Calculated net spin moment per atom and formation energy of crystals of space group P4_2/mnm

Calculations with PBEsol in Quantum ESPRESSO 7.5 gave the net spin moment per atom and formation energy shown here for 10 crystals of space group P4_2/mnm. The mean atomic mass follows directly from the formula of each crystal and is not a result of the calculations.

| crystal | net moment per atom (μB) | mean atomic mass (u) | formation energy (eV/atom) |
|---|---|---|---|
| V2MoSe6 | 0.1 | 75 | −0.482 |
| Ta2MnO6 | 0.6 | 57 | −2.599 |
| MoO2 | 0.6 | 43 | −1.983 |
| Nb2MnO6 | 0.6 | 37 | −2.466 |
| V2MoO6 | 0.0 | 33 | −2.298 |
| CrO2 | 0.7 | 28 | −1.993 |
| VCr2O6 | 0.6 | 28 | −2.158 |
| VO2 | 0.3 | 28 | −2.456 |
| Li2MoF6 | 0.2 | 25 | −2.688 |
| Li2MnF6 | 0.3 | 20 | −2.689 |

The largest net spin moment per atom in the table belongs to CrO2 (0.7 μB), the smallest net spin moment per atom to V2MoO6 (0.0 μB). No clear relation between net spin moment per atom and formation energy is seen in this table. The 4 crystals that contain molybdenum have a mean net spin moment per atom of 0.2 μB, the remaining ones a mean of 0.5 μB.